For 11 point defects in crystals that contain tantalum, maximum shift of a host atom and defect formation energy were calculated with PBEsol, using the unnamed code. The results are tabulated below.

```json
[
  {"crystal": "TaNbP2", "crystal structure": "Pc", "defect": "Ta-on-Nb antisite, cell of 32 atoms", "max. shift of a host atom (Å)": 0.01, "defect formation energy (eV)": 0.15},
  {"crystal": "Ba2NaTa3O9", "crystal structure": "P-3m1", "defect": "O vacancy (5-fold site), cell of 29 atoms", "max. shift of a host atom (Å)": 0.04, "defect formation energy (eV)": 6.72},
  {"crystal": "TiTaSi4", "crystal structure": "F222", "defect": "Si-on-Ta antisite, cell of 48 atoms", "max. shift of a host atom (Å)": 0.08, "defect formation energy (eV)": 4.42},
  {"crystal": "TaNbAl6", "crystal structure": "Cmmm", "defect": "Nb vacancy, −0.75% biaxial strain in the (010) plane, cell of 31 atoms", "max. shift of a host atom (Å)": 0.13, "defect formation energy (eV)": 2.51},
  {"crystal": "Ta2NbAl12W", "crystal structure": "Pmmm", "defect": "Ta vacancy, cell of 31 atoms", "max. shift of a host atom (Å)": 0.16, "defect formation energy (eV)": 1.89},
  {"crystal": "Ta8Pt", "crystal structure": "I4/mmm", "defect": "Ta vacancy (14-fold site), cell of 26 atoms", "max. shift of a host atom (Å)": 0.16, "defect formation energy (eV)": 3.25},
  {"crystal": "LaTaO4", "crystal structure": "C2/c", "defect": "Li interstitial, cell of 25 atoms", "max. shift of a host atom (Å)": 0.20, "defect formation energy (eV)": 0.80},
  {"crystal": "Ba3TiTa2O9", "crystal structure": "P-3m1", "defect": "Ta vacancy, cell of 44 atoms", "max. shift of a host atom (Å)": 0.25, "defect formation energy (eV)": 2.09},
  {"crystal": "SrTaNO2", "crystal structure": "C2/m", "defect": "O vacancy (site 4 of 4), cell of 39 atoms", "max. shift of a host atom (Å)": 0.26, "defect formation energy (eV)": 5.82},
  {"crystal": "ZrHf2TaO8", "crystal structure": "Amm2", "defect": "Ta interstitial, cell of 25 atoms", "max. shift of a host atom (Å)": 0.34, "defect formation energy (eV)": 4.30},
  {"crystal": "TaNb2N3", "crystal structure": "P-6m2", "defect": "N interstitial, cell of 25 atoms", "max. shift of a host atom (Å)": 0.67, "defect formation energy (eV)": 4.81}
]
```

At the top of the maximum shift of a host atom range is the N interstitial in TaNb2N3 with 0.67 Å. At the bottom is the Ta-on-Nb antisite in TaNbP2 with 0.01 Å. No clear link between maximum shift of a host atom and defect formation energy appears in these data.

All defects are neutral. Their energies refer to atoms exchanged with the pure elements.